### Computed density of states near the Fermi level, change in volume per atom and distance to the site's neighbours: point defects in crystals that contain germanium

The density of states near the Fermi level, change in volume per atom and distance to the site's neighbours shown here for 14 point defects in crystals that contain germanium are calculated values. The unnamed code was used, with PBEsol as the method.

```
crystal,crystal structure,defect,DOS within 0.4 eV of the Fermi level (states/eV per atom),change in volume (%),mean distance to neighbours (Å)
ZrTiSi2Ge2,C2,25% Al,0.438,1.82,2.82
Ti4Si5Ge3,C2,20% Sb,0.328,5.74,2.78
Hf2Ge,I4/mcm,"Al-doped, cell of 24 atoms",0.518,0.61,2.78
SiGe3Sn2,P3m1,"Sb-doped, cell of 24 atoms",0.162,2.52,2.74
MnAlGe,P4/nmm,12.5% Sn,0.543,2.18,2.71
W5Si6Ge4,Cm,"Zn-doped, cell of 30 atoms",0.230,-0.12,2.65
Fe3Ge2,P-6m2,16.7% Al,0.762,3.67,2.60
Pt2Ge,P31m,"Zn-doped, cell of 54 atoms",0.292,-0.11,2.59
NiPdSiGe,Pmc2_1,"Pt-doped, cell of 32 atoms",0.288,1.59,2.49
GePb2C,R3m,14.3% N,0.324,0.46,2.40
Si6GeC3,Cm,"Al-doped, cell of 30 atoms",0.162,6.88,2.33
Ge7SnC4,Cm,12.5% Ga,0.135,4.86,2.33
SiGeSn,P3m1,25% B,0.206,-6.05,2.28
Si4GeC3,Pm,16.7% B,0.082,1.80,1.95
```

The density of states near the Fermi level of Fe3Ge2 with 16.7% Al, 0.762 states/eV per atom, is the highest value in the table. At the other end, 0.082 states/eV per atom is obtained for Si4GeC3 with 16.7% B. When the crystals are compared by distance to the site's neighbours, those with the larger values are mostly found to have a higher density of states near the Fermi level too. Sb-doped SiGe3Sn2 and GePb2C with 14.3% N go against this. Although the distance to the site's neighbours of Sb-doped SiGe3Sn2 (2.74 Å) is larger than that of GePb2C with 14.3% N (2.40 Å), a lower density of states near the Fermi level is obtained for Sb-doped SiGe3Sn2: 0.162 states/eV per atom against 0.324 states/eV per atom. Another exception is given by Ti4Si5Ge3 with 20% Sb and Fe3Ge2 with 16.7% Al. The larger distance to the site's neighbours is found for Ti4Si5Ge3 with 20% Sb (2.78 Å against 2.60 Å), but its density of states near the Fermi level of 0.328 states/eV per atom is lower than the 0.762 states/eV per atom of Fe3Ge2 with 16.7% Al. The distance to the site's neighbours of Fe3Ge2 with 16.7% Al, 2.60 Å, is close to that of Zn-doped Pt2Ge, 2.59 Å. The density of states near the Fermi level, however, is 0.762 states/eV per atom for Fe3Ge2 with 16.7% Al and 0.292 states/eV per atom for Zn-doped Pt2Ge. The mean density of states near the Fermi level is 0.176 states/eV per atom for the 4 crystals that contain carbon and 0.377 states/eV per atom for all others.